## Work function and density of states near the Fermi level across a set of films with (001) faces

The table covers 9 films with (001) faces. For each one it lists the work function and density of states near the Fermi level, as calculated in Quantum ESPRESSO with PW91. The structures used here had already been relaxed with another method, PBEsol.

```
crystal	crystal structure	film	work function (eV)	DOS within 0.2 eV of the Fermi level (states/eV per atom)
ScB12(001)	Fm-3m	11.1 Å	5.43	0.158
WMo(001)	Pmmm	6.7 Å	4.77	0.875
Ga2Cu(001)	P4/mmm	17.3 Å	4.69	0.375
AlPt(001)	P2_13	9.7 Å	4.53	0.327
ScP(001)	rock salt	15.8 Å	4.49	0.126
SnSb(001)	rock salt	15.2 Å	4.22	0.514
Zr2Ag(001)	I4/mmm	6.0 Å	3.88	1.749
HfN(001)	rock salt	9.0 Å	2.26	0.442
ZrN(001)	rock salt	6.8 Å	2.21	0.329
```

Of all the crystals listed, Zr2Ag(001) has the highest density of states near the Fermi level (1.749 states/eV per atom) and ScP(001) the lowest (0.126 states/eV per atom). Knowing the work function of a crystal here tells you little about its density of states near the Fermi level.